This exercise uses 6 films that contain niobium. Their electron affinity, surface energy and minimum direct gap come from calculations with PBE in GPAW.

```
crystal,crystal structure,film,electron affinity (eV),surface energy (J/m²),minimum direct gap (eV)
LiNbS3(11-20),R3c,12.6 Å,5.160,0.26,0.931
NbVO5(100),Pmn2_1,7.4 Å,4.905,0.37,2.103
NbNO(001),P2_1/c,5.1 Å,4.856,1.10,1.696
NbCuO3(100),C2/m,5.1 Å,4.165,0.19,1.875
NbInO4(001),P2/c,7.8 Å,4.094,1.13,2.530
Nb3N5(001),Cmcm,10.3 Å,3.814,1.33,1.028
```

Nb3N5(001) has the highest surface energy in the table, 1.33 J/m². The lowest surface energy belongs to NbCuO3(100), with 0.19 J/m². The surface energy and the electron affinity mostly move in opposite ways. A crystal with a higher surface energy usually has a smaller electron affinity. The trend fails for NbVO5(100) and NbCuO3(100). Their surface energy values are 0.37 J/m² and 0.19 J/m². Their electron affinity values are 4.905 eV and 4.165 eV. The electron affinity of NbVO5(100) is larger, although its surface energy is higher.